Crystals that contain nitrogen and their calculated density and longitudinal speed of sound

Calculations with CHGNet 0.3.0 in the chgnet package provide the density and longitudinal speed of sound of the 10 crystals that contain nitrogen compiled below.

<table>
<tr><th>crystal</th><th>structure</th><th>density (g/cm³)</th><th>longitudinal speed of sound (km/s)</th></tr>
<tr><td>ThN</td><td>rock salt</td><td>11.8</td><td>4.9</td></tr>
<tr><td>WN</td><td>WC type</td><td>15.8</td><td>5.3</td></tr>
<tr><td>GaInN2</td><td>P3m1</td><td>6.4</td><td>5.3</td></tr>
<tr><td>LaN</td><td>rock salt</td><td>6.8</td><td>5.3</td></tr>
<tr><td>CrN</td><td>I4/mmm</td><td>6.1</td><td>5.9</td></tr>
<tr><td>ZnSiN2</td><td>P3m1</td><td>4.7</td><td>6.8</td></tr>
<tr><td>ScN</td><td>rock salt</td><td>4.2</td><td>7.8</td></tr>
<tr><td>Sc2AlN3</td><td>Immm</td><td>4.2</td><td>8.1</td></tr>
<tr><td>Si3N4</td><td>P6_3/m</td><td>3.1</td><td>10.0</td></tr>
<tr><td>MgBe2N2</td><td>P-3m1</td><td>3.0</td><td>10.1</td></tr>
</table>

The density ranges from 3.0 g/cm³ for MgBe2N2 to 15.8 g/cm³ for WN. A higher longitudinal speed of sound generally goes with a lower density in this set. The tendency does not hold for WN relative to ThN: with 5.3 km/s against 4.9 km/s, WN has the higher longitudinal speed of sound, but its density of 15.8 g/cm³ is higher than that of ThN, 11.8 g/cm³.